Using the unnamed code with PBEsol, the elastic constant C33, refractive index, static permittivity and Poisson's ratio of 9 crystals that contain caesium were calculated, and they are listed in the following table.

```
crystal	structure	C33 (GPa)	long-wavelength refractive index	static relative permittivity	Poisson's ratio
Cs3NbO8	I-42m	41	1.743	10	0.3279
ThCs2F6	P-62m	114	1.603	9	0.3260
Cs2LiGaH6	P-3m1	67	2.003	9	0.2113
CsInS2	I4/mcm	97	2.210	8	0.2721
Cs4ZrGeCl12	R-3m	20	1.741	6	0.2732
Cs4TiGeCl12	R-3m	21	1.775	6	0.2734
Cs4HfGeCl12	R-3m	20	1.732	6	0.2718
Cs4GeSnCl12	R-3m	21	1.728	6	0.2679
Cs2PtI4	P4/mmm	15	1.848	6	0.2449
```

ThCs2F6 has the highest elastic constant C33 in the table, 114 GPa, and Cs2PtI4 has the lowest, 15 GPa. As a tendency, the elastic constant C33 increases with the static permittivity, so crystals with a higher static permittivity mostly show a higher elastic constant C33. Cs3NbO8 and CsInS2 break the pattern. The static permittivity is 10 for Cs3NbO8 and 8 for CsInS2, yet the elastic constant C33 of Cs3NbO8, 41 GPa, is lower than the 97 GPa of CsInS2. On average, the elastic constant C33 is 20 GPa for the 4 crystals that contain germanium and 67 GPa for the rest.